# Computed values of longitudinal speed of sound and elastic constant C13 for crystals of four elements

Calculations with PET-OMat-S in UPET 0.3.1 yield the longitudinal speed of sound and elastic constant C13 of 18 crystals of four elements, which the table collects.

| crystal | structure | longitudinal speed of sound (km/s) | C13 (GPa) |
|---|---|---|---|
| CsSnI2Cl | P4/mmm | 2.68 | 7.17 |
| In5Sb2As2P | R3m | 3.69 | 25.18 |
| Mg6CdTe4Se3 | R3m | 3.81 | 25.18 |
| AlGa2Sb2As | P3m1 | 4.36 | 23.27 |
| AlGa4Sb3P2 | R3m | 4.53 | 25.00 |
| CoNiCuPt | P4mm | 4.87 | 153.00 |
| KSbSO2 | P4mm | 5.00 | 29.58 |
| Ba2NiB6O12 | R-3 | 5.25 | 29.17 |
| VGaSiC | P3m1 | 5.43 | 94.30 |
| TiFe2BiO6 | R3 | 5.46 | 94.77 |
| CaLi3MnP3 | R-3 | 5.81 | 27.19 |
| Ta2WMoP4 | P3m1 | 6.07 | 143.13 |
| Sc2FeBiO6 | R3 | 6.16 | 88.62 |
| V3Ga2WC2 | P3m1 | 6.28 | 120.87 |
| Hf2TiCN2 | P3m1 | 6.46 | 140.00 |
| Ti2Mo2CN | I-4m2 | 6.65 | 123.18 |
| ZrNb2CN2 | I4/mmm | 7.68 | 115.85 |
| YSc2AlN4 | I4/mmm | 8.82 | 118.52 |

With 8.82 km/s, YSc2AlN4 has the highest longitudinal speed of sound of all, while the longitudinal speed of sound of CsSnI2Cl, 2.68 km/s, is the lowest in the table. On the whole, a higher longitudinal speed of sound goes with a higher elastic constant C13. Sc2FeBiO6 and CoNiCuPt depart from this pattern. The longitudinal speed of sound is higher for Sc2FeBiO6 (6.16 km/s) than for CoNiCuPt (4.87 km/s), yet the elastic constant C13 of Sc2FeBiO6, at 88.62 GPa, is lower than the 153.00 GPa found for CoNiCuPt. ZrNb2CN2 and Ta2WMoP4 form a second exception: ZrNb2CN2 has the higher longitudinal speed of sound (7.68 km/s against 6.07 km/s), yet its elastic constant C13 is lower (115.85 GPa against 143.13 GPa).